Overview of the calculated minimum direct gaps of crystals of space group P-3m1

Listed below are the minimum direct gaps of 10 crystals of space group P-3m1, as calculated with r2SCAN using VASP 6.6.1. The geometries were not relaxed in these calculations but had been optimized earlier with PBE. The mean atomic mass depends only on the chemical formula and is therefore not a result of the calculations.

```
crystal      mean atomic mass (u)  minimum direct gap (eV)
Pb6SeS5                     123.5                     0.75
CeAg2As2                    101.1                     0.53
Cs4TaBiCl12                  74.8                     1.65
Cs4BiSbCl12                  71.5                     0.85
Rb2PdC2                      60.3                     1.67
Ba2SrSn3O9                   57.5                     1.38
LiAg5F6                      55.0                     0.80
HfSiO4                       45.1                     4.34
AlInCu2O4                    41.6                     1.63
SiGeO4                       27.5                     4.41
```

- In general, a larger minimum direct gap is accompanied by a lower mean atomic mass.
- An exception to this trend is Cs4TaBiCl12: its minimum direct gap is larger than that of LiAg5F6 (1.65 eV vs 0.80 eV), yet its mean atomic mass is higher (74.8 u vs 55.0 u).
- A mean minimum direct gap of 2.94 eV is obtained for the 4 crystals that contain oxygen, compared with 1.04 eV for the rest.